### Point defects in crystals that contain cobalt: calculated change in volume per atom and maximum atomic spin moment

Using VASP 6.6.1 at the PBE level, we calculated the change in volume per atom and maximum atomic spin moment of 18 point defects in crystals that contain cobalt. The results are tabulated below.

```
crystal,crystal structure,defect,change in volume (%),max. spin moment of an atom (μB)
AlCo3Pt2,P2/m,12.5% Zn,-1.0,1.53
Co2C,Pnnm,"12.5% N, +3.6% biaxial strain in the (001) plane",0.1,0.15
Fe7Co,Im-3m,"Ni-doped, cell of 32 atoms",0.3,2.50
Fe4Co,R-3m,14.3% Mn,-0.5,2.58
Al4Co,R-3m,14.3% Mn,0.5,2.84
Fe2CoPt,Pmm2,"Ag-doped, cell of 24 atoms",0.5,2.84
CoCl2,I-42d,"In-doped, cell of 30 atoms",5.0,2.32
Al3CoAg2,P3m1,"Cd-doped, cell of 24 atoms",1.9,0.73
CoRh,WC type,12.5% Pd,2.0,1.97
Co2NiSi6,P-3m1,25% Mn,1.4,1.43
Fe2CoNi,P4/mmm,25% Cu,0.6,2.74
SrCo2As2,I4/mmm,10% Si,-0.9,0.57
CoNiO2,R-3m,"Sb-doped, cell of 28 atoms",5.1,2.31
Co5Pd,P-6m2,20% Fe,1.6,2.69
Co2Pd,CdI2 type,5.56% Zn,0.9,1.80
Fe3CoNi2,P4/mmm,"8.33% Ru, +1% biaxial strain in the (001) plane",0.8,2.79
NbCo2,I4_1/amd,"6.25% Mn, −1% biaxial strain in the (001) plane",0.4,1.54
TaNbCo4,P-3m1,25% Zr,1.1,0.90
```

No clear trend links the change in volume per atom to the maximum atomic spin moment across this set. The 5 crystals that contain iron have a mean maximum atomic spin moment of 2.69 μB, compared with 1.60 μB for the rest.